SIESTA was used with PBEsol to calculate the net spin moments per atom of the 7 crystals that contain iron tabulated below. The calculations use structures previously relaxed with a different method, LDA. Mean atomic masses are included for reference and are derived from the formulae, not from the calculations.

```
crystal    structure  mean atomic mass (u)  net moment per atom (μB)
FeRh            Cmmm                    79                     1.699
Fe2Co9Pt      P4/mmm                    70                     1.615
Fe3Au5          P2/m                   144                     1.090
Fe2Ni9Pt      P4/mmm                    70                     0.948
MnFe2Si      Heusler                    49                     0.754
LaFeO3          Imma                    49                     0.576
La2ScFeO6     P4/mmm                    47                     0.233
```

Crystals with a larger net spin moment per atom generally also have a higher mean atomic mass, although the pattern is not without exceptions. FeRh and Fe3Au5 go against this tendency. The net spin moment per atom of FeRh is larger (1.699 μB compared with 1.090 μB), but its mean atomic mass, at 79 u, is lower than the 144 u of Fe3Au5. The largest net spin moment per atom in the table belongs to FeRh (1.699 μB), and the smallest to La2ScFeO6 (0.233 μB).